# Computed density of states near the Fermi level and Fermi velocity of selected crystals of space group P4/mmm

For 8 crystals of space group P4/mmm, the density of states near the Fermi level and Fermi velocity given here were calculated with PW91, using FLEUR MaX-R8.1. Relaxation of the crystal structures had been carried out beforehand with PBEsol. No calculation enters the mean atomic mass, which is determined by the formula of each crystal.

<table>
<tr><th>crystal</th><th>DOS within 0.2 eV of the Fermi level (states/eV per atom)</th><th>mean atomic mass (u)</th><th>mean Fermi velocity (×10⁵ m/s)</th></tr>
<tr><td>WMo3</td><td>0.544</td><td>117.9</td><td>4.78</td></tr>
<tr><td>ZnAlRe2</td><td>0.921</td><td>116.2</td><td>5.36</td></tr>
<tr><td>Cd2TeSe</td><td>0.307</td><td>107.8</td><td>4.80</td></tr>
<tr><td>TaAl</td><td>0.348</td><td>104.0</td><td>5.44</td></tr>
<tr><td>AgMo3</td><td>0.929</td><td>98.9</td><td>3.40</td></tr>
<tr><td>HfTaN2</td><td>0.388</td><td>96.9</td><td>9.33</td></tr>
<tr><td>NbZnNi2</td><td>0.560</td><td>68.9</td><td>4.20</td></tr>
<tr><td>Ga2Cu</td><td>0.262</td><td>67.7</td><td>10.65</td></tr>
</table>

In general, a higher Fermi velocity goes together with a lower density of states near the Fermi level in this set, although the relation is not strict. ZnAlRe2 and WMo3 illustrate that the relation is not strict: ZnAlRe2 has the higher Fermi velocity of the two (5.36 ×10⁵ m/s against 4.78 ×10⁵ m/s), yet the higher density of states near the Fermi level (0.921 states/eV per atom against 0.544 states/eV per atom).